# The density of states near the Fermi level, formation energy, density and mean nearest-neighbour distance of crystals of space group Pmmm

Below are 7 crystals of space group Pmmm. For each, the density of states near the Fermi level, formation energy, density and mean nearest-neighbour distance were calculated. The calculations used PBEsol in Quantum ESPRESSO 7.5. These calculations do not tell whether each crystal can be made. Some of them are only hypothetical.

| crystal | DOS within 0.2 eV of the Fermi level (states/eV per atom) | formation energy (eV/atom) | density (g/cm³) | mean nearest-neighbour distance (Å) |
|---|---|---|---|---|
| MnNiPtRu | 1.094 | -0.07 | 13.4 | 2.58 |
| FeCo3 | 0.945 | 0.03 | 9.1 | 2.44 |
| Fe2Ni2PdPt3 | 0.818 | -0.17 | 14.6 | 2.62 |
| Hf2TiVSi4 | 0.568 | -0.47 | 7.8 | 2.57 |
| Hf2TiTaSi4 | 0.530 | -0.48 | 9.1 | 2.62 |
| Hf2TiNbSi4 | 0.523 | -0.51 | 8.0 | 2.62 |
| Ti2NClF2 | 0.420 | -2.37 | 3.8 | 2.07 |

In most pairs of crystals, the one with the higher density of states near the Fermi level also has the higher formation energy. MnNiPtRu is an exception. Its density of states near the Fermi level is higher than that of FeCo3, 1.094 states/eV per atom against 0.945 states/eV per atom. Yet its formation energy is lower, -0.07 eV/atom against 0.03 eV/atom.